For 13 films with (11-20) faces, the mean nearest-neighbour distance, ionisation energy and band gap were calculated with PBEsol using VASP 6.6.1. The values are given below.

| crystal | crystal structure | film | mean nearest-neighbour distance (Å) | ionisation energy (eV) | band gap (eV) |
|---|---|---|---|---|---|
| Cd2SnPb2S5(11-20) | R3m | 6.0 Å | 2.559 | 4.704 | 0.31 |
| NaBeAs(11-20) | P6_3/mmc | 7.6 Å | 2.357 | 4.646 | 1.59 |
| Ga3In2As5(11-20) | R3m | 4.1 Å | 2.458 | 5.208 | 1.51 |
| In5SbAs4(11-20) | R3m | 8.7 Å | 2.643 | 4.840 | 0.79 |
| Al2PN(11-20) | P3m1 | 3.5 Å | 1.911 | 5.762 | 2.60 |
| ScZnInO4(11-20) | R3m | 3.4 Å | 1.960 | 6.018 | 2.36 |
| GaIn2Sb3(11-20) | P3m1 | 4.5 Å | 2.701 | 4.839 | 1.01 |
| RbKPtC2(11-20) | – | 10 Å, Rb at the surface | 2.045 | 2.067 | 0.71 |
| MgZnSeS(11-20) | P3m1 | 6.0 Å | 2.353 | 6.085 | 2.71 |
| Ge4SnTe4Se(11-20) | R3m | 4.2 Å | 2.714 | 4.532 | 0.53 |
| ZnHgSeS(11-20) | R3m | 4.0 Å | 2.346 | 5.765 | 1.82 |
| SrCd2SbAs(11-20) | – | 9 Å, As at the surface | 2.818 | 3.772 | 0.45 |
| NbSiC2(11-20) | P6_3mc | 6.4 Å | 1.878 | 4.183 | 0.49 |

On the whole, band gap increases along with ionisation energy: where the ionisation energy is higher, the band gap is usually larger too. An exception is found for Cd2SnPb2S5(11-20) and RbKPtC2(11-20): Cd2SnPb2S5(11-20) has the higher ionisation energy of the two (4.704 eV against 2.067 eV), yet its band gap is smaller (0.31 eV against 0.71 eV). The mean band gap is 2.30 eV for the 3 crystals that contain zinc and 1.00 eV for all others in the table.